The table lists the density and mean nearest-neighbour distance of 17 crystals that contain nickel. All values were calculated with PBE in Quantum ESPRESSO 7.5.

| crystal | structure | density (g/cm³) | mean nearest-neighbour distance (Å) |
|---|---|---|---|
| NiAg7 | Cmmm | 9.965 | 2.847 |
| NiCuHg2 | P4/mmm | 13.415 | 2.752 |
| NiW3 | Fm-3m | 16.883 | 2.691 |
| Mn2NiCuSb2 | R3m | 7.277 | 2.570 |
| NiCu3 | P-6m2 | 8.930 | 2.529 |
| NiCu3 | R-3m | 8.944 | 2.523 |
| FeCo2Ni | P4mm | 8.686 | 2.476 |
| AlNi12Si2Ge | I4/mmm | 8.057 | 2.470 |
| MnCoNi2 | F-43m | 8.314 | 2.466 |
| V2Ni | antifluorite | 6.118 | 2.419 |
| Ni2HgSe3 | P-3m1 | 7.786 | 2.418 |
| MnNiGe | Pnma | 7.892 | 2.395 |
| Ni3IrSi3Ge | Pm | 8.228 | 2.340 |
| Ni2SiGe | P2_1/m | 6.979 | 2.316 |
| ZnNi3C | Pm-3m | 7.862 | 2.041 |
| Co3NiPd2O6 | C2/m | 7.335 | 1.902 |
| AlNi2O4 | spinel | 5.096 | 1.871 |

As a rule, a larger mean nearest-neighbour distance goes with a higher density in this table. Compare Mn2NiCuSb2 with Ni3IrSi3Ge. The mean nearest-neighbour distance is larger for Mn2NiCuSb2 (2.570 Å against 2.340 Å). The density is lower for Mn2NiCuSb2 (7.277 g/cm³ against 8.228 g/cm³). This runs against the tendency. The highest density belongs to NiW3. The lowest density belongs to AlNi2O4. Volumes from PBE tend to be slightly larger than measured ones. As a result, the densities come out slightly too low.